Below are minimum direct gap, ionisation energy and electron affinity of 10 films with (010) faces, all computed with AM05 using SIESTA. Relaxation of the structures was done earlier with PBE.

| crystal | crystal structure | film | minimum direct gap (eV) | ionisation energy (eV) | electron affinity (eV) |
|---|---|---|---|---|---|
| La2YSc2InN6(010) | – | 7 Å, La at the surface | 0.321 | 1.55 | 1.2 |
| Y3Sc2InN6(010) | – | 7 Å, Y at the surface | 0.673 | 3.00 | 2.3 |
| HfO2(010) | P2_1/c | 5.2 Å | 2.374 | 3.67 | 1.3 |
| Sc2AlIn2N5(010) | Imm2 | 6.9 Å | 0.952 | 4.03 | 3.1 |
| Li2PdO2(010) | Immm | 7.6 Å | 1.083 | 4.07 | 3.3 |
| Ga3SbAs2(010) | Imm2 | 12.5 Å | 0.640 | 4.50 | 3.9 |
| Ba2LaNbO6(010) | C2/m | 12.3 Å | 3.026 | 4.69 | 1.7 |
| AlGaIn2N4(010) | Cm | 5.0 Å | 0.639 | 5.06 | 4.4 |
| AlGa4As5(010) | Cm | 4.1 Å | 1.885 | 5.20 | 3.4 |
| Al2GaAs2P(010) | Imm2 | 6.0 Å | 0.645 | 5.25 | 4.8 |

The largest electron affinity belongs to Al2GaAs2P(010) (4.8 eV), the smallest to La2YSc2InN6(010) (1.2 eV). Crystals whose ionisation energy is higher tend to have a larger electron affinity as well. One case against the tendency is Ba2LaNbO6(010) versus Sc2AlIn2N5(010): ionisation energy 4.69 eV against 4.03 eV, but electron affinity 1.7 eV against 3.1 eV, so the electron affinity of Ba2LaNbO6(010) is smaller.